The table below lists gap between filled and empty levels and maximum shift of a host atom for 6 selenium interstitials, all calculated with PBE in GPAW.

| crystal | crystal structure | defect | gap between filled and empty levels (eV) | max. shift of a host atom (Å) |
|---|---|---|---|---|
| Ba3Se2S | P-6m2 | Se interstitial, cell of 37 atoms | 1.6 | 1.317 |
| SnPbSeS | R3m | Se interstitial, cell of 29 atoms | 0.2 | 1.206 |
| ZnSe | P6_422 | Se interstitial, cell of 25 atoms | 0.0 | 1.189 |
| Li2Se | antifluorite | Se interstitial, cell of 49 atoms | 2.1 | 1.149 |
| LiGaSe2 | R3m | Se interstitial, cell of 29 atoms | 0.4 | 1.080 |
| NaCuSe | Cmme | Se interstitial, +0.8% biaxial strain in the (110) plane, cell of 25 atoms | 0.6 | 1.014 |

Of all entries, the Se interstitial in Ba3Se2S has the largest maximum shift of a host atom, at 1.317 Å, and the Se interstitial in NaCuSe the smallest, at 1.014 Å. In this table, the gap between filled and empty levels and the maximum shift of a host atom show no clear relation to each other.